This table covers 11 point defects in crystals that contain selenium and gives maximum gap near the Fermi level and defect formation energy for each. The values come from PBE calculations run in VASP.

| crystal | crystal structure | defect | max. gap near the Fermi level (eV) | defect formation energy (eV) |
|---|---|---|---|---|
| Mg2SeS | F-43m | Mg interstitial, cell of 33 atoms | 2.39 | 3.36 |
| Ga2SeS | – | Ga vacancy (next to 1 Ga, 2 S and 1 Se), sheet, cell of 35 atoms | 1.79 | 2.72 |
| Mg3Zn3SeS5 | P3m1 | Zn-on-Mg antisite (site 3 of 3), cell of 36 atoms | 1.70 | 1.25 |
| TaCu3Se4 | P-43m | Cu vacancy, cell of 31 atoms | 1.60 | 0.98 |
| Cs5AgSe3 | P-62m | Se vacancy, cell of 26 atoms | 1.25 | 2.49 |
| Zn3CdTe2SeS | Cm | Se-on-Cd antisite, cell of 32 atoms | 0.82 | 2.12 |
| ZnCdSeS | P3m1 | Se-on-S antisite, cell of 36 atoms | 0.61 | 0.00 |
| Zn2InAgSe4 | Cm | In vacancy, cell of 31 atoms | 0.39 | 2.82 |
| GeSb2Te2Se2 | – | Te-on-Se antisite (3-fold site), sheet, cell of 28 atoms | 0.34 | 0.11 |
| Cd2HgSeS2 | P3m1 | Cd-on-Hg antisite, cell of 24 atoms | 0.28 | -1.02 |
| Ag4SeS | Amm2 | Cu interstitial, cell of 25 atoms | 0.24 | 0.92 |

At the top for maximum gap near the Fermi level stands the Mg interstitial in Mg2SeS, with 2.39 eV. At the bottom stands the Cu interstitial in Ag4SeS, with 0.24 eV. Defect formation energy and maximum gap near the Fermi level go together, as a rule. A higher defect formation energy mostly comes with a larger maximum gap near the Fermi level. The In vacancy in Zn2InAgSe4 breaks the tendency. With 2.82 eV, its defect formation energy is higher than the 1.25 eV of the Zn-on-Mg antisite in Mg3Zn3SeS5. Its maximum gap near the Fermi level of 0.39 eV is smaller than the 1.70 eV of the Zn-on-Mg antisite in Mg3Zn3SeS5. These defect energies assume no charge and exchange of atoms with the pure elements.